**Density and formation energy for a set of crystals of four elements**

This table holds 9 crystals of four elements. Each row gives the density and formation energy, calculated with optB88-vdW in CP2K 2026.2.

| crystal | structure | density (g/cm³) | formation energy (eV/atom) |
|---|---|---|---|
| ZnIn4SiN6 | Cm | 6.220 | -0.301 |
| GaBSbN | R3m | 6.031 | 0.061 |
| ZrHf3Ti2N6 | C2/m | 10.078 | -2.069 |
| YVCu2Si4 | P4mm | 5.059 | -0.224 |
| Pd2SiGeS6 | Cm | 3.931 | -0.588 |
| Ti3TaSi3Ge | Pm | 6.413 | -0.342 |
| HfNb2CN2 | P3m1 | 9.917 | -1.306 |
| Zr3HfC2N2 | Cmmm | 8.437 | -1.623 |
| Hf3Ti2WN6 | C2/m | 11.613 | -1.770 |

Hf3Ti2WN6 has the highest density in the table, at 11.613 g/cm³. Pd2SiGeS6 has the lowest, at 3.931 g/cm³. The table shows a trend. The formation energy is usually lower in crystals whose density is higher. An exception is ZnIn4SiN6 against Pd2SiGeS6. Its density is higher (6.220 g/cm³ against 3.931 g/cm³), yet its formation energy is higher (-0.301 eV/atom against -0.588 eV/atom).